Volume per atom and density across crystals that contain indium

For 11 crystals that contain indium, the volume per atom and density were calculated with PBEsol. The calculations were run in GPAW, and the results are collected in the table below. Not all of these crystals are necessarily possible to make. Calculations of this kind cannot show this, and some crystals exist only on paper.

| crystal | volume per atom (Å³) | density (g/cm³) |
|---|---|---|
| AlGaIn8As10 (Cm) | 27.0 | 5.429 |
| In2AsP (F-43m) | 26.6 | 5.231 |
| AlIn2As3 (C222) | 26.2 | 5.085 |
| InGe2Sb3Se8 (C222) | 25.0 | 5.968 |
| In5Ag2Sn (P4mm) | 22.7 | 8.307 |
| In2AsP (P4/mmm) | 21.4 | 6.511 |
| AlGa2InS6 (Cm) | 20.1 | 3.910 |
| InAg (P4/mmm) | 19.7 | 9.398 |
| Sr6AlInN6 (P-6) | 19.5 | 4.582 |
| ZnIn2O4 (Pnma) | 12.8 | 6.651 |
| YInAg2H8 (I-4) | 10.4 | 5.685 |

The volume per atom ranges from 10.4 Å³ for YInAg2H8 to 27.0 Å³ for AlGaIn8As10. The density and the volume per atom appear to vary independently of each other within this set.

Density follows from two quantities: the mean atomic mass and the volume per atom. It equals the first divided by the second. For a mass in u and a volume in Å³, a factor of 1.6605 converts the result to g/cm³. The mean volume per atom is 25.3 Å³ for the 4 crystals that contain arsenic. It is 18.6 Å³ for all other crystals in the table.